**Calculated band gap and effective hole mass for crystals that contain antimony**

We calculated the band gap and effective hole mass of 6 crystals that contain antimony with PW91, using VASP, and the results are collected in the table. For the structures themselves we relied on a previous relaxation with PBE.

\begin{tabular}{lrrr}
\hline
crystal & structure & band gap (eV) & hole mass (mₑ) \\
\hline
Al2GaInSb4 & P-4m2 & 0.296 & 0.059 \\
Al2Ga2SbAs3 & Cm & 0.330 & 0.107 \\
AlGaSbAs & Cm & 0.385 & 0.087 \\
Cd2Sb2O7 & C2/m & 0.835 & 2.159 \\
Cs2InSbBrCl5 & I4mm & 0.903 & 0.133 \\
Ag3SbS3 & R3c & 0.949 & 0.559 \\
\hline
\end{tabular}

No crystal in the table exceeds Cd2Sb2O7 in effective hole mass, which reaches 2.159 mₑ there, and none falls below Al2GaInSb4, at 0.059 mₑ. The effective hole mass and the band gap tend to move together. A larger effective hole mass usually comes with a larger band gap, but not in every case. Al2Ga2SbAs3 does not fit this tendency: its effective hole mass is larger than that of AlGaSbAs (0.107 mₑ against 0.087 mₑ), yet its band gap is smaller (0.330 eV against 0.385 eV). Among the crystals, 3 contain gallium. Their mean effective hole mass is 0.084 mₑ, whereas that of the others is 0.950 mₑ.